For 13 crystals that contain copper, the formation energies given here come from PBEsol calculations run in GPAW 26.7.0. The formula alone fixes the mean atomic mass, so this column is not a computed result. Whether all of these crystals can be made is beyond what such calculations show. A few exist only as computed structures.

```
crystal         structure  formation energy (eV/atom)  mean atomic mass (u)
CuAgHg               Imma                      0.1158                 124.0
In2Cu3Au            P-6m2                      0.0393                 102.9
Cu3Ag2Se4           P-43m                      0.0335                  80.3
Cu12Sn3Sb            Fmm2                     -0.0127                  77.5
In2Cu        antifluorite                     -0.0451                  97.7
Al2Cu                Pmmm                     -0.0725                  39.2
AlNiCuIr             P4mm                     -0.1714                  85.4
CuCl             wurtzite                     -0.4205                  49.5
Mg2Cu4Se3S3          P3m1                     -0.4532                  53.0
MgCuAgSiS4            I-4                     -0.6979                  44.0
In2CuAgCl8            P-4                     -0.8861                  57.1
BaCuSnO4             I4mm                     -1.4474                  54.8
ZrCuTeO6           P4_2nm                     -1.7262                  42.0
```

A higher formation energy generally goes with a higher mean atomic mass across these crystals. Al2Cu and In2CuAgCl8 go against this tendency: Al2Cu has the higher formation energy (-0.0725 eV/atom against -0.8861 eV/atom), yet its mean atomic mass is lower (39.2 u against 57.1 u). The formation energy of CuAgHg, 0.1158 eV/atom, is the highest formation energy listed, while that of ZrCuTeO6, -1.7262 eV/atom, is the lowest formation energy.